The table lists the density, band gap and mean nearest-neighbour distance of 17 crystals that contain nitrogen, calculated with PBE in VASP. The mean atomic mass is not a result of the calculations but follows from the formula.

| crystal | density (g/cm³) | band gap (eV) | mean nearest-neighbour distance (Å) | mean atomic mass (u) |
|---|---|---|---|---|
| Al5InN6 (P31m) | 4.052 | 2.93 | 1.92 | 27.81 |
| Sc2GaBN4 (Pm) | 4.405 | 1.86 | 1.80 | 28.31 |
| Y3Si6N11 (P4bm) | 4.036 | 3.08 | 1.82 | 29.47 |
| YSc4Al2N7 (I4mm) | 4.386 | 0.00 | 2.11 | 30.05 |
| NaFeN (P6_3mc) | 3.985 | 0.30 | 2.07 | 30.95 |
| Sc5PN4 (C2/m) | 3.976 | 0.00 | 2.24 | 31.18 |
| Y2Sc3Al2N7 (Imm2) | 4.708 | 0.45 | 2.18 | 33.19 |
| Nb3Al3N8 (R-3m) | 5.087 | 0.86 | 1.99 | 33.69 |
| Sc3AlInN5 (Imm2) | 5.102 | 1.07 | 2.18 | 34.67 |
| YAlGaN3 (Cm) | 4.816 | 2.43 | 1.98 | 37.94 |
| InBN2 (P-4m2) | 6.260 | 0.68 | 1.79 | 38.41 |
| MnMoN2 (P-6m2) | 7.730 | 0.00 | 2.13 | 44.73 |
| AlGa4In3N8 (R-3m) | 7.277 | 0.51 | 2.18 | 47.65 |
| Hf2Ge3SnN8 (Pm) | 6.438 | 1.09 | 1.92 | 57.55 |
| AlIn5P2N4 (Cm) | 5.548 | 0.00 | 2.17 | 59.92 |
| TaNbN2 (Amm2) | 11.667 | 0.00 | 2.21 | 75.47 |
| In2AsN (P3m1) | 5.938 | 0.00 | 2.32 | 79.64 |

Nearly equal in mean nearest-neighbour distance (1.99 Å and 1.98 Å), Nb3Al3N8 and YAlGaN3 differ clearly in band gap (0.86 eV and 2.43 eV). Crystals with a larger mean nearest-neighbour distance tend to have a smaller band gap. The tendency does not hold for Sc3AlInN5 and NaFeN: the mean nearest-neighbour distance of Sc3AlInN5 is larger (2.18 Å against 2.07 Å), but its band gap, 1.07 eV, is larger than that of NaFeN, 0.30 eV. As is usual for PBE, the calculated band gaps tend to be smaller than measured ones.